Listed: maximum gap near the Fermi level and defect formation energy of 15 point defects in crystals that contain oxygen. All values were calculated with r2SCAN+D4 in the unnamed plane-wave code.

| crystal | crystal structure | defect | max. gap near the Fermi level (eV) | defect formation energy (eV) |
|---|---|---|---|---|
| Ag2O | Pn-3m | H interstitial, cell of 25 atoms | 0.24 | −0.129 |
| Mg2Zn5O7 | R3m | Li interstitial, cell of 43 atoms | 1.13 | −0.145 |
| K2O | antifluorite | Cu interstitial, cell of 49 atoms | 1.30 | 2.962 |
| MgZnCdO3 | P3m1 | Li interstitial, cell of 25 atoms | 1.63 | 1.973 |
| MgZnSiO4 | Imma | O vacancy (next to 1 Mg, 1 Si and 2 Zn), cell of 27 atoms | 1.80 | 5.723 |
| ZnO | zinc blende | O vacancy, cell of 31 atoms | 2.23 | 0.838 |
| LaAgO2 | P6_3/mmc | La-on-Ag antisite, cell of 32 atoms | 2.40 | −1.717 |
| AlGaIn2O6 | P-6m2 | Ga-on-In antisite, cell of 30 atoms | 2.46 | −0.251 |
| Bi2SeO5 | Aem2 | O interstitial, cell of 33 atoms | 3.40 | −0.479 |
| AlGa3O6 | R3 | O vacancy (site 1 of 2), cell of 39 atoms | 3.44 | 5.463 |
| LiHO | P4/nmm | Li vacancy, cell of 47 atoms | 4.91 | 5.480 |
| ThSiO4 | I4_1/amd | O interstitial, cell of 37 atoms | 5.00 | 1.565 |
| AlGaO3 | R3c | Al-on-Ga antisite, cell of 40 atoms | 5.02 | −3.012 |
| Ba2SiO4 | Pnma | Ba vacancy (20-fold site), cell of 27 atoms | 5.18 | 9.360 |
| Na2SO4 | Fddd | Na vacancy, cell of 41 atoms | 6.08 | 5.259 |

The defect formation energy ranges from −3.012 eV for the Al-on-Ga antisite in AlGaO3 to 9.360 eV for the Ba vacancy in Ba2SiO4. In this set, the defect formation energy and the maximum gap near the Fermi level appear unrelated. Averaged over the 3 crystals that contain silicon, the defect formation energy is 5.549 eV. Over the remaining crystals it is 1.354 eV.